Each row of the table is one of 8 crystals that contain chlorine. The columns give the band gap and transverse speed of sound. All entries were obtained with r2SCAN+D3(BJ) in GPAW.

```
crystal           structure  band gap (eV)  transverse speed of sound (km/s)
Li3BrCl2             I4/mmm            6.7                             3.007
Li6IBrCl4              Cmmm            6.0                             2.737
KCl               rock salt            6.0                             2.320
CsCl              CsCl type            5.9                             1.757
RbCl              rock salt            5.6                             1.750
CsPbCl3    cubic perovskite            2.3                             1.624
CsCl              rock salt            5.6                             1.373
AgCl              rock salt            1.4                             1.211
```

- The transverse speed of sound ranges from 1.211 km/s for AgCl to 3.007 km/s for Li3BrCl2.
- The transverse speed of sound and the band gap tend to rise together. This holds for most, though not necessarily all, entries.
- CsPbCl3 does not fit this pattern when set beside CsCl (rock salt). Its transverse speed of sound is higher, 1.624 km/s against 1.373 km/s. Its band gap is smaller, 2.3 eV against 5.6 eV.
- Taken together, the 3 crystals that contain caesium average 1.585 km/s in transverse speed of sound. The remaining crystals average 2.205 km/s.
- The series KCl 2.320 km/s, RbCl 1.750 km/s, CsCl (rock salt) 1.373 km/s differs in one element only. That element moves down its group, and the transverse speed of sound drops with each step.